The table lists the transverse speed of sound and elastic constant C13 of 11 crystals that contain nitrogen, calculated with PET-OMat-S in UPET.

| crystal | transverse speed of sound (km/s) | C13 (GPa) |
|---|---|---|
| Hf6TaC4N3 (R3m) | 3.51 | 150.3 |
| Ti3N (P6_322) | 3.95 | 93.5 |
| ZnGeN2 (R-3m) | 3.13 | 77.5 |
| Mn6Ni2CN (P4/mmm) | 2.55 | 48.9 |
| SiC5N8 (R-3m) | 6.70 | 50.5 |
| ScAl2GaN4 (P4/mmm) | 5.70 | 154.0 |
| V2PN (R-3m) | 3.62 | 185.6 |
| Nb3CN2 (I4/mmm) | 4.23 | 109.9 |
| ZrTaCN (P4/mmm) | 3.87 | 123.5 |
| Ta4WN5 (P-6m2) | 3.69 | 176.2 |
| VWN2 (P3m1) | 4.51 | 171.2 |

Of all entries, the elastic constant C13 was highest for V2PN (185.6 GPa) and lowest for Mn6Ni2CN (48.9 GPa). The elastic constant C13 and the transverse speed of sound did not appear to be related in any clear way here. These results did not establish that all the crystals can be made, and some of them exist only on paper.